Summary of computed volume per atom and maximum zone-centre phonon frequency without LO shift for crystals of the CsCl type

The following table contains the calculated volume per atom and maximum zone-centre phonon frequency without LO shift for 12 crystals of the CsCl type. All values were obtained with optB86b-vdW in VASP 6.6.1.

<table>
<tr><th>crystal</th><th>volume per atom (Å³)</th><th>max. phonon at Γ, no LO shift (cm⁻¹)</th></tr>
<tr><td>ZnFe</td><td>12.17</td><td>265.47</td></tr>
<tr><td>FeCo</td><td>11.15</td><td>240.07</td></tr>
<tr><td>FePd</td><td>13.77</td><td>176.15</td></tr>
<tr><td>ZnAu</td><td>15.78</td><td>136.84</td></tr>
<tr><td>ScAg</td><td>19.68</td><td>166.16</td></tr>
<tr><td>HfZn</td><td>17.55</td><td>164.92</td></tr>
<tr><td>ZnNi</td><td>11.80</td><td>240.54</td></tr>
<tr><td>LiAg</td><td>15.45</td><td>328.02</td></tr>
<tr><td>AlCo</td><td>11.40</td><td>333.36</td></tr>
<tr><td>ZnAg</td><td>15.63</td><td>152.07</td></tr>
<tr><td>ZnCu</td><td>12.74</td><td>199.38</td></tr>
<tr><td>LiPt</td><td>12.62</td><td>441.28</td></tr>
</table>

The volume per atom tended to be smaller where the maximum zone-centre phonon frequency without LO shift was higher, with some exceptions. For LiPt and FeCo, the relation was reversed: LiPt had the higher maximum zone-centre phonon frequency without LO shift (441.28 cm⁻¹, compared with 240.07 cm⁻¹), yet its volume per atom (12.62 Å³) was larger than that of FeCo (11.15 Å³). A further exception was found for ScAg and ZnAu. Although the maximum zone-centre phonon frequency without LO shift of ScAg was higher (166.16 cm⁻¹ vs. 136.84 cm⁻¹), its volume per atom of 19.68 Å³ was larger than the 15.78 Å³ of ZnAu. The largest volume per atom in the set belonged to ScAg, at 19.68 Å³, while FeCo had the smallest volume per atom, at 11.15 Å³. The crystals LiAg and AlCo had nearly the same maximum zone-centre phonon frequency without LO shift (328.02 cm⁻¹ and 333.36 cm⁻¹) but clearly different values of volume per atom (15.45 Å³ and 11.40 Å³).